Calculated band gap and mean nearest-neighbour distance for sheets that contain bismuth

For 7 sheets that contain bismuth, band gap and mean nearest-neighbour distance as calculated with PBE using the unnamed plane-wave code.

```
crystal,band gap (eV),mean nearest-neighbour distance (Å)
GeBiSbS4,0.00,2.69
GeBiSbSe4,0.00,2.81
Ba3CaBi4S8F4,0.55,2.56
Bi2Sb4Te7Se2,0.59,3.00
Bi2Sb2Te5Se,0.66,3.05
CaBiS2F,0.92,2.53
Bi3SbS6,1.13,2.62
```

Mean nearest-neighbour distance ranges from 2.53 Å for CaBiS2F to 3.05 Å for Bi2Sb2Te5Se. Band gap and mean nearest-neighbour distance show no clear relation in this table.